**Data set of films that contain barium with work function and surface energy**

With PBEsol in Quantum ESPRESSO, the work function and surface energy were calculated for 12 films that contain barium. The table collects the results.

```
crystal        crystal structure    film  work function (eV)  surface energy (J/m²)
BaCuF4(010)               Cmc2_1  21.4 Å               5.867                  0.193
BaCo2As2(101)             I4/mmm  11.1 Å               4.091                  1.060
BaGe5(110)                  Imma   6.3 Å               3.964                  0.655
BaMn2P2(101)              I4/mmm   7.2 Å               3.950                  1.357
BaMoS3(10-10)           P6_3/mmc  17.3 Å               3.695                  0.312
BaPd2As2(100)             I4/mmm   4.5 Å               3.458                  0.717
Ba2Sn(010)                  Pnma   8.3 Å               2.727                  0.552
BaPt(11-20)            NiAs type   7.5 Å               2.663                  0.770
BaSrRuO4(100)               I4mm   3.9 Å               2.636                  0.848
BaHg(110)              CsCl type   8.7 Å               2.589                  0.494
Ba2Mg(101)                I4/mcm  11.2 Å               2.483                  0.366
Ba3Sr(110)                 Fm-3m   6.8 Å               2.477                  0.360
```

Of all entries, BaCuF4(010) has the largest work function (5.867 eV) and Ba3Sr(110) the smallest (2.477 eV). In this table, surface energy and work function show no clear relation.